We calculate the density of states near the Fermi level and work function of 7 films that contain silver with PBEsol in SIESTA, and the following table reports the results. We take the crystal structures from relaxations carried out beforehand with PBE.

| crystal | crystal structure | film | DOS within 0.2 eV of the Fermi level (states/eV per atom) | work function (eV) |
|---|---|---|---|---|
| AgAu(10-11) | R-3m | 10.1 Å | 0.27 | 4.738 |
| Al2CuAg(11-20) | R3m | 7.2 Å | 0.33 | 4.083 |
| CuAgSn(001) | I4/mmm | 12.8 Å | 0.35 | 4.283 |
| Al3Cu4AgPt2(010) | Cm | 6.3 Å | 0.43 | 4.440 |
| GaAg2Sn(11-20) | P-6m2 | 4.8 Å | 0.44 | 4.291 |
| AlCoAg(11-20) | P3m1 | 4.2 Å | 0.95 | 4.032 |
| Hf2Ag(100) | I4/mmm | 8.0 Å | 1.00 | 3.070 |

The work function spans a range from 3.070 eV for Hf2Ag(100) to 4.738 eV for AgAu(10-11). As a rule, though not without exception, the crystals with the larger work function show the lower density of states near the Fermi level. Compare Al3Cu4AgPt2(010) with Al2CuAg(11-20). The work function of Al3Cu4AgPt2(010) is larger (4.440 eV against 4.083 eV), while its density of states near the Fermi level is higher (0.43 states/eV per atom against 0.33 states/eV per atom). For Al2CuAg(11-20) the work function is 4.083 eV, for AlCoAg(11-20) it is 4.032 eV, almost the same. The density of states near the Fermi level, in contrast, differs clearly: 0.33 states/eV per atom and 0.95 states/eV per atom.